Table of net spin moments per atom for crystals of four elements

Using VASP at the AM05 level, the net spin moments per atom were obtained for 14 crystals of four elements. They are listed below. All structures were first relaxed using r2SCAN. The mean atomic mass needs no calculation beyond the formula itself.

<table>
<tr><th>crystal</th><th>structure</th><th>net moment per atom (μB)</th><th>mean atomic mass (u)</th></tr>
<tr><td>LaMnPO</td><td>P4/nmm</td><td>0.000</td><td>60</td></tr>
<tr><td>FeCu2SnSe4</td><td>I-42m</td><td>0.000</td><td>77</td></tr>
<tr><td>TiFeCu2Se4</td><td>I-42m</td><td>0.000</td><td>68</td></tr>
<tr><td>AlFe2BiO6</td><td>R3</td><td>0.000</td><td>44</td></tr>
<tr><td>Ca2LiRuO6</td><td>I4/m</td><td>0.066</td><td>28</td></tr>
<tr><td>ZrVSiC</td><td>R3m</td><td>0.077</td><td>46</td></tr>
<tr><td>LiNiP2O7</td><td>C2</td><td>0.092</td><td>22</td></tr>
<tr><td>HfVSiC</td><td>R3m</td><td>0.097</td><td>67</td></tr>
<tr><td>Sr2RuSnO6</td><td>P4/mmm</td><td>0.100</td><td>49</td></tr>
<tr><td>BaSrCo2O6</td><td>P-6m2</td><td>0.202</td><td>44</td></tr>
<tr><td>La2AlFeSe6</td><td>Fm-3m</td><td>0.321</td><td>83</td></tr>
<tr><td>Sr2CaRu3O9</td><td>P4/mmm</td><td>0.339</td><td>44</td></tr>
<tr><td>La2MnAlSe6</td><td>Fm-3m</td><td>0.400</td><td>83</td></tr>
<tr><td>BaSrCo2O6</td><td>P4/mmm</td><td>0.535</td><td>44</td></tr>
</table>

The 4 crystals that contain strontium have a mean net spin moment per atom of 0.294 μB. The others average 0.105 μB. Across this table, the net spin moment per atom gives no clear guide to the mean atomic mass.